## Debye temperature, maximum zone-centre phonon frequency without LO shift and volume per atom across crystals that contain tin

This covers 7 crystals that contain tin. The Debye temperature, maximum zone-centre phonon frequency without LO shift and volume per atom in the table were all obtained from SevenNet-0+D3(BJ) calculations in SevenNet.

\begin{tabular}{lrrrr}
\hline
crystal & structure & elastic Debye temperature (K) & max. phonon at Γ, no LO shift (cm⁻¹) & volume per atom (Å³) \\
\hline
Ti2SiSnO8 & Cmm2 & 704 & 809.49 & 10.286 \\
NaSn2BiO6 & P4/mmm & 462 & 782.13 & 13.314 \\
Mg4SiSnO8 & F-43m & 646 & 770.80 & 10.458 \\
SnSiO4 & R-3m & 370 & 1136.17 & 22.333 \\
Mg4Hf2SiSnN8 & P1 & 449 & 791.47 & 13.020 \\
Zr2SiSnO8 & Cmm2 & 609 & 791.42 & 11.528 \\
Hf2SiSnO8 & Cmm2 & 541 & 812.62 & 11.269 \\
\hline
\end{tabular}

The highest Debye temperature here belongs to Ti2SiSnO8, at 704 K. The lowest Debye temperature belongs to SnSiO4, at 370 K. Crystals with a larger volume per atom mostly have a lower Debye temperature, though not in every case. It doesn't hold for NaSn2BiO6 and Mg4Hf2SiSnN8. With 13.314 Å³ against 13.020 Å³, NaSn2BiO6 has the larger volume per atom of the two, yet its Debye temperature (462 K) is higher than that of Mg4Hf2SiSnN8 (449 K). For Ti2SiSnO8 704 K, Zr2SiSnO8 609 K, Hf2SiSnO8 541 K, where only one element is replaced by the next one down its group, the Debye temperature decreases steadily.